### Calculated change in volume per atom and distance to the site's neighbours of point defects in crystals that contain aluminium

The table below lists the calculated change in volume per atom and distance to the site's neighbours of 17 point defects in crystals that contain aluminium. All values were obtained with PET-OMat-S in UPET 0.3.1.

| crystal | crystal structure | defect | change in volume (%) | mean distance to neighbours (Å) |
|---|---|---|---|---|
| AlInSbP | R3m | S-doped, cell of 28 atoms | −2.028 | 2.592 |
| Sc2AlInN4 | I-4m2 | Ga-doped, cell of 32 atoms | −0.905 | 2.257 |
| Al2InSbAs2 | P3m1 | 11.1% Se | −0.515 | 2.687 |
| AlTlAsP | P3m1 | Sn-doped, cell of 36 atoms | −0.117 | 2.603 |
| LiAl2Rh | Heusler | Ge-doped, cell of 32 atoms | 0.201 | 2.590 |
| Al2CoPt | P4/mmm | Ag-doped, cell of 32 atoms | 0.507 | 2.820 |
| TaAl2Ni | I-4m2 | Zn-doped, cell of 36 atoms | 0.728 | 2.795 |
| NbAl3 | I4/mmm | 3.7% In | 1.179 | 2.895 |
| AlGaIn2P4 | P-4m2 | Cd-doped, cell of 32 atoms | 1.489 | 2.553 |
| AlAs | zinc blende | 6.25% Sn | 1.495 | 2.648 |
| Al2Ga4AsP5 | Pmm2 | 12.5% Cd | 1.851 | 2.544 |
| Al2Ga3InP6 | Pmm2 | Cd-doped, cell of 24 atoms | 1.891 | 2.546 |
| Al4Cu | I4/mmm | 12.5% Ge | 1.893 | 2.809 |
| AlN | rock salt | 6.25% C | 2.390 | 2.038 |
| Al4CoNi3 | P4/mmm | 16.7% Pt, +1.5% biaxial strain in the (001) plane | 2.562 | 2.717 |
| ScAl2InN4 | R3m | S-doped, cell of 32 atoms | 4.256 | 2.396 |
| Al3Cu2 | P-3m1 | 11.1% Sn | 4.773 | 2.872 |

Of all the entries, Al3Cu2 with 11.1% Sn reaches the largest change in volume per atom, 4.773 %, whereas S-doped AlInSbP shows the smallest, −2.028 %. The change in volume per atom does not follow the distance to the site's neighbours in any evident way across this set. With an almost equal distance to the site's neighbours, 2.687 Å for Al2InSbAs2 with 11.1% Se and 2.717 Å for Al4CoNi3 with 16.7% Pt, the two crystals still differ clearly in their change in volume per atom: −0.515 % against 2.562 %.